**Table of elastic constant C33 and Young's modulus for crystals that contain tin**

Below, the elastic constant C33 and Young's modulus are listed for 14 crystals that contain tin. These values were obtained from calculations with PBE in CP2K.

| crystal | C33 (GPa) | Young's modulus (GPa) |
|---|---|---|
| ZrTiPd2Sn2 (P-4m2) | 171.4 | 130.8 |
| Sn2TeSe (R-3m) | 67.0 | 70.9 |
| Ge7Sn (P3m1) | 124.2 | 91.1 |
| AgAuPd6Sn4 (P-3m1) | 168.4 | 61.8 |
| CdSnAs2 (I-42d) | 65.7 | 57.3 |
| SiGe4Sn (P3m1) | 121.2 | 94.1 |
| CoNi2Sn6 (I4/mmm) | 135.1 | 85.3 |
| SnO2 (P4_2/mnm) | 349.2 | 203.1 |
| SiSn (P-3m1) | 107.8 | 57.2 |
| MgSnO3 (R-3) | 213.3 | 186.4 |
| SnPb3S4 (P4/mmm) | 121.9 | 75.1 |
| Ge3Sn (P-4m2) | 84.4 | 82.0 |
| MgCdSn2O6 (R3) | 170.4 | 144.8 |
| WSn2 (P6_422) | 227.0 | 152.6 |

Of all crystals listed, SnO2 has the highest Young's modulus, at 203.1 GPa, and SiSn the lowest, at 57.2 GPa. Where the Young's modulus is higher, the elastic constant C33 is mostly higher too. An exception is seen with SiGe4Sn and AgAuPd6Sn4: SiGe4Sn has the higher Young's modulus (94.1 GPa against 61.8 GPa), yet its elastic constant C33 (121.2 GPa) is lower than that of AgAuPd6Sn4 (168.4 GPa). The 3 crystals that contain oxygen have a mean Young's modulus of 178.1 GPa, and the others one of 87.1 GPa.